# The minimum optical phonon frequency, Debye temperature and volume per atom of crystals of three elements

The table below lists the minimum optical phonon frequency, Debye temperature and volume per atom of 6 crystals of three elements, which I calculated with optB88-vdW in SIESTA.

```
crystal,min. optical phonon at Γ (cm⁻¹),elastic Debye temperature (K),volume per atom (Å³)
TiTaN2 (Imm2),220,657.3,10.4
Y2InN3 (P-3m1),93,501.2,14.2
RbHgBr3 (cubic perovskite),15,149.7,34.8
KHgCl3 (cubic perovskite),-34,186.2,30.2
KPbCl3 (cubic perovskite),-63,166.6,36.5
HfGeN2 (P4/mmm),-82,431.4,12.2
```

As a rough rule, the higher the Debye temperature, the smaller the volume per atom, with some exceptions. Not every pair fits. For Y2InN3 and HfGeN2 the Debye temperature is 501.2 K and 431.4 K, the volume per atom 14.2 Å³ and 12.2 Å³, so Y2InN3 has the larger volume per atom in spite of its higher Debye temperature. At one end of the range in Debye temperature stands TiTaN2 with 657.3 K, at the other RbHgBr3 with 149.7 K. If I average the Debye temperature over the 3 crystals that contain nitrogen, I get 530.0 K. For the rest the mean is 167.5 K.

I follow the usual convention here and print imaginary phonon frequencies with a minus sign. Whenever one appears, the structure in this form is not stable.